We calculated the Poisson's ratio, longitudinal speed of sound, density of states near the Fermi level and lattice parameter a of 8 crystals with the cubic perovskite structure that contain oxygen with r2SCAN, using VASP, and collected the results in the table.

| crystal | Poisson's ratio | longitudinal speed of sound (km/s) | DOS within 0.2 eV of the Fermi level (states/eV per atom) | a (Å) |
|---|---|---|---|---|
| SrFeO3 | 0.228 | 7.3 | 0.16 | 3.834 |
| RbBiO3 | 0.192 | 5.4 | 0.37 | 4.267 |
| CaWO3 | 0.381 | 6.3 | 0.32 | 3.950 |
| SrMoO3 | 0.305 | 7.2 | 0.36 | 3.977 |
| SrNbO3 | 0.295 | 7.3 | 0.24 | 4.039 |
| YCuO3 | 0.298 | 7.3 | 0.20 | 3.749 |
| BaWO3 | 0.291 | 6.1 | 0.34 | 4.050 |
| SrWO3 | 0.326 | 6.2 | 0.33 | 3.991 |

A series in which one element moves down its group shows the longitudinal speed of sound decreasing at every step: CaWO3 6.3 km/s, SrWO3 6.2 km/s, BaWO3 6.1 km/s. Compare the density of states near the Fermi level and longitudinal speed of sound columns: a higher density of states near the Fermi level tends to go with a lower longitudinal speed of sound. Not every pair follows this. For SrMoO3 and SrWO3 the density of states near the Fermi level is 0.36 states/eV per atom and 0.33 states/eV per atom, and the longitudinal speed of sound is 7.2 km/s and 6.2 km/s, so SrMoO3 has the higher density of states near the Fermi level but the higher longitudinal speed of sound. The 4 crystals that contain strontium have a mean longitudinal speed of sound of 7.0 km/s, the others one of 6.3 km/s.